Electron mean free path at 300 K and elastic constant C33 of crystals of three elements

Here we have 13 crystals of three elements, and the table gives their electron mean free path at 300 K and elastic constant C33 as we calculate them with PBEsol in the unnamed plane-wave code.

| crystal | electron mean free path at 300 K (nm) | C33 (GPa) |
|---|---|---|
| Nb2AlN (R-3m) | 1.9 | 326 |
| ZrVC (R3m) | 3.3 | 209 |
| Mo2AsN (P-6m2) | 3.7 | 528 |
| LaAlGa (P-6m2) | 4.5 | 87 |
| ScPdSi (P-62m) | 4.7 | 202 |
| NbCo2Ru (P4/mmm) | 5.5 | 397 |
| Hf2CO (P-3m1) | 5.9 | 400 |
| Lu3Sb2S (P-3m1) | 7.8 | 122 |
| NbAlC2 (R-3m) | 8.0 | 445 |
| Ta2GaC (R3m) | 8.5 | 340 |
| TaSiSb (P4/nmm) | 14.0 | 285 |
| ScNbC2 (R-3m) | 14.4 | 436 |
| InNi6Sn (P-6m2) | 14.8 | 328 |

Knowing the elastic constant C33 of a crystal here tells us little about its electron mean free path at 300 K. Mo2AsN has the highest elastic constant C33 in the table, 528 GPa, and LaAlGa has the lowest, 87 GPa.